# Computed lattice parameter a and density across crystals of space group I-42d

The table below lists the lattice parameter a and density of 11 crystals of space group I-42d, calculated with PBE in ABINIT. Mean atomic mass in the table comes from the chemical formula, not from the calculations.

```
crystal	a (Å)	mean atomic mass (u)	density (g/cm³)
LiPN2	4.56	16.5	2.876
ZnBeO2	4.29	26.6	4.781
ZnBeS2	5.18	34.6	3.364
GaCuS2	5.37	49.3	4.272
AlAgS2	5.74	49.7	3.811
ZnBeSe2	5.48	58.1	4.772
ZnSiAs2	5.67	60.8	4.553
ZnGeAs2	5.75	72.0	5.087
AlAgSe2	6.03	73.2	4.809
ZnSnAs2	5.94	83.5	5.275
AlAgTe2	6.41	97.5	5.145
```

Of all entries, AlAgTe2 has the largest lattice parameter a at 6.41 Å, while ZnBeO2 has the smallest at 4.29 Å. Lattice parameter a and mean atomic mass tend to rise together here, with some exceptions. One exception: LiPN2 has the larger lattice parameter a (4.56 Å against 4.29 Å for ZnBeO2), yet its mean atomic mass (16.5 u) is lower than that of ZnBeO2 (26.6 u).